**Work function and density of states near the Fermi level in films that contain nitrogen, calculated values**

We tabulate the work function and density of states near the Fermi level for 13 films that contain nitrogen. Every entry was calculated. The method is r2SCAN, and the program is the unnamed code. All structures had been relaxed with PBEsol before this step.

| crystal | crystal structure | film | work function (eV) | DOS within 0.2 eV of the Fermi level (states/eV per atom) |
|---|---|---|---|---|
| Ta2W2CN3(11-20) | P3m1 | 7.3 Å | 4.72 | 0.402 |
| HfWN2(11-20) | P-6m2 | 8.8 Å | 4.33 | 0.460 |
| TaNb3N4(100) | Imm2 | 4.4 Å | 4.08 | 0.618 |
| Nb2Cr2CN(010) | P2_1/m | 9.1 Å | 3.92 | 0.628 |
| ZrNbN2(11-20) | P-6m2 | 6.1 Å | 3.85 | 0.471 |
| TaWN2(010) | Cm | 4.5 Å | 3.63 | 0.232 |
| Hf2CN(10-10) | P-3m1 | 11.0 Å | 3.44 | 0.455 |
| Zr3C2N(10-10) | P-31m | 9.7 Å | 3.34 | 0.378 |
| ZrTiNbN3(11-20) | P3m1 | 4.6 Å | 3.27 | 0.593 |
| ZrHfN(100) | Pmn2_1 | 6.5 Å | 3.15 | 0.799 |
| HfTi3N4(010) | C2/m | 7.6 Å | 3.03 | 0.509 |
| Hf2Ti2NbN5(010) | Imm2 | 4.4 Å | 2.65 | 0.523 |
| Hf4TiN5(110) | I4/mmm | 6.7 Å | 2.14 | 0.350 |

The work function and the density of states near the Fermi level seem unrelated in this set. The 4 crystals that contain titanium have a mean work function of 2.77 eV. The remaining crystals average 3.83 eV. Of all crystals here, Ta2W2CN3(11-20) has the largest work function. Its value is 4.72 eV. The smallest work function is that of Hf4TiN5(110), at 2.14 eV.